For 10 point defects in crystals that contain oxygen, defect formation energy and maximum gap near the Fermi level were computed at the r2SCAN level with VASP 6.6.1, as listed below.

| crystal | crystal structure | defect | defect formation energy (eV) | max. gap near the Fermi level (eV) |
|---|---|---|---|---|
| Ge4PbO9 | C2 | H interstitial, cell of 29 atoms | 1.795 | 4.2 |
| WO3 | P4/ncc | O vacancy (next to 1 W), cell of 31 atoms | 0.572 | 1.7 |
| Mg2Sn3O8 | P6_3mc | O vacancy (next to 3 Sn), cell of 25 atoms | 4.366 | 1.7 |
| ZnSb2O4 | P4_2/mbc | O vacancy (next to 2 Sb and 1 Zn), cell of 27 atoms | 3.806 | 1.4 |
| Si3SnO8 | C2/m | O vacancy (next to 2 Si and 1 Sn), cell of 47 atoms | 5.104 | 3.9 |
| Mg2ZnCdO4 | Pm | Cd interstitial, cell of 33 atoms | 3.249 | 1.1 |
| Zr2HfTiO8 | I-4 | Ti vacancy, cell of 47 atoms | 15.529 | 2.2 |
| Cd2SnO4 | Pbam | Cd interstitial, cell of 29 atoms | 4.421 | 0.6 |
| Li2CuWMoO8 | P1 | Cu-on-Li antisite (site 2 of 2), cell of 26 atoms | 3.286 | 1.0 |
| AlGa2InO6 | R3 | O interstitial, cell of 41 atoms | 2.497 | 2.9 |

The maximum gap near the Fermi level ranges from 0.6 eV for the Cd interstitial in Cd2SnO4 to 4.2 eV for the H interstitial in Ge4PbO9. Knowing the defect formation energy of an entry says little about its maximum gap near the Fermi level in this table. All defects are taken as neutral, and the energies refer to atoms exchanged with the pure elements.